# Density of states near the Fermi level and change in volume per atom of point defects in crystals that contain lead

We calculated density of states near the Fermi level and change in volume per atom for 8 point defects in crystals that contain lead. The method was PBE, and the program was CP2K.

| crystal | crystal structure | defect | DOS within 0.4 eV of the Fermi level (states/eV per atom) | change in volume (%) |
|---|---|---|---|---|
| PdPb2 | I4/mcm | Au-doped, cell of 24 atoms | 0.474 | 1.266 |
| Zr3Hf2Pb | P-6m2 | 8.33% Ti | 0.941 | −0.999 |
| SiGe2Pb | R3m | Ga-doped, cell of 28 atoms | 0.170 | 0.243 |
| Si5Ge6Pb | P3m1 | 20% Ga | 0.160 | 1.241 |
| Ge7Pb | P3m1 | Al-doped, cell of 32 atoms | 0.128 | −0.162 |
| CdPbTe2 | R-3m | 14.3% Bi | 0.178 | 1.489 |
| Si2Ge3Pb | Cm | 25% Al | 0.196 | 1.060 |
| Si3Pb | R3m | 8.33% As | 0.221 | 1.216 |

Knowing the density of states near the Fermi level of a crystal here says little about its change in volume per atom.